In-plane Young's modulus and mean nearest-neighbour distance of sheets that contain gallium: calculated values

The table lists the in-plane Young's modulus and mean nearest-neighbour distance of 13 sheets that contain gallium, calculated with PBE in GPAW.

| crystal | in-plane Young's modulus (N/m) | mean nearest-neighbour distance (Å) |
|---|---|---|
| GaInS3 | 80.9 | 2.389 |
| GaInTe3 | 48.1 | 2.742 |
| AlGa5Se6 | 66.0 | 2.477 |
| GaTlSeS | 49.2 | 2.560 |
| GaInSe3 | 66.5 | 2.527 |
| Ga6TeSe2S3 | 67.2 | 2.458 |
| Al3Ga2InTe6 | 51.9 | 2.634 |
| Al5GaSe6 | 67.4 | 2.469 |
| Ga6Te2Se3S | 62.6 | 2.486 |
| Ga6Te2SeS3 | 64.0 | 2.478 |
| ZnGa2S4 | 110.4 | 2.317 |
| AlGaSeS | 70.2 | 2.391 |
| GaInTe2 | 45.5 | 2.717 |

The in-plane Young's modulus ranges from 45.5 N/m for GaInTe2 to 110.4 N/m for ZnGa2S4. Most crystals with a higher in-plane Young's modulus show a smaller mean nearest-neighbour distance. The tendency does not hold for GaInSe3 and Ga6Te2SeS3. Although GaInSe3 has the higher in-plane Young's modulus, 66.5 N/m against 64.0 N/m, its mean nearest-neighbour distance of 2.527 Å is larger than the 2.478 Å of Ga6Te2SeS3. The 6 crystals that contain tellurium have a mean in-plane Young's modulus of 56.5 N/m. The others average 72.9 N/m.